### Computed values for crystals of space group I4/mmm that contain nitrogen: density, lattice parameter a and product of resistivity and mean free path

The table below gives the density, lattice parameter a and product of resistivity and mean free path of 9 crystals of space group I4/mmm that contain nitrogen, calculated with r2SCAN in the unnamed code.

| crystal | density (g/cm³) | a (Å) | resistivity × mean free path (×10⁻¹⁶ Ω m²) |
|---|---|---|---|
| CsN2 | 3.45 | 4.6094 | 18.7 |
| Ti3C2N | 5.08 | 3.0363 | 11.9 |
| ZrTi2N3 | 6.04 | 3.0983 | 7.9 |
| Zr2TiN3 | 6.64 | 3.1779 | 7.9 |
| Ti2MoN3 | 6.68 | 3.0147 | 6.3 |
| Zr3C2N | 6.77 | 3.3018 | 14.1 |
| Nb3CN2 | 8.04 | 3.1383 | 6.2 |
| Zr2HfCN2 | 9.08 | 3.2529 | 10.2 |
| Hf3C2N | 13.01 | 3.2538 | 13.7 |

Where the product of resistivity and mean free path is larger, the lattice parameter a is generally larger too. One departure from the tendency involves Ti3C2N and Zr2TiN3. Although Ti3C2N has the larger product of resistivity and mean free path of the two, at 11.9 ×10⁻¹⁶ Ω m² against 7.9 ×10⁻¹⁶ Ω m², its lattice parameter a of 3.0363 Å is smaller than the 3.1779 Å of Zr2TiN3. In the series Ti3C2N 11.9 ×10⁻¹⁶ Ω m², Zr3C2N 14.1 ×10⁻¹⁶ Ω m², Hf3C2N 13.7 ×10⁻¹⁶ Ω m², the product of resistivity and mean free path does not change in one direction down the group. The mean product of resistivity and mean free path is 8.5 ×10⁻¹⁶ Ω m² for the 4 crystals that contain titanium and 12.6 ×10⁻¹⁶ Ω m² for the remainder.